# Films that contain tellurium: electron affinity, ionisation energy and band gap

Calculated with PBEsol in GPAW 26.7.0, the electron affinity, ionisation energy and band gap of 11 films that contain tellurium are collected in the table below.

```
crystal            crystal structure                    film  electron affinity (eV)  ionisation energy (eV)  band gap (eV)
IrSbTe(100)                   Pca2_1                   6.4 Å                   4.451                    4.89           0.44
Sb4Te3Se3(110)                   P-1                   7.0 Å                   4.261                    4.92           0.66
PbTe(010)                          –  8 Å, Te at the surface                   4.202                    4.71           0.50
Ge2TeS(010)                       Cm                   9.9 Å                   4.167                    4.71           0.54
Ge3SnTe2Se2(010)                  Cm                   8.2 Å                   4.078                    4.65           0.57
Li2Ga2TeS3(11-20)                  –  8 Å, Te at the surface                   3.992                    5.62           1.63
Mg2Cd3Te3Se2(010)                 Cm                   8.9 Å                   3.810                    5.64           1.83
ZnCdTe2(11-20)                   R3m                   8.8 Å                   3.644                    5.26           1.62
Zn5Te4Se(100)                    I-4                   4.7 Å                   3.591                    5.54           1.95
LiSbTe2(11-20)                  R-3m                   4.3 Å                   3.514                    4.59           1.08
Mg2TeS(11-20)                      –   9 Å, S at the surface                   3.370                    6.07           2.70
```

The largest band gap in the table belongs to Mg2TeS(11-20) (2.70 eV), the smallest to IrSbTe(100) (0.44 eV). The table shows a tendency for a larger band gap to go along with a smaller electron affinity.

Against the tendency, Mg2Cd3Te3Se2(010) has a larger band gap than LiSbTe2(11-20) (1.83 eV against 1.08 eV) and still an electron affinity that is larger, 3.810 eV against 3.514 eV. Of the crystals in the table, 3 contain antimony. Their mean band gap is 0.73 eV, while the remaining ones average 1.42 eV.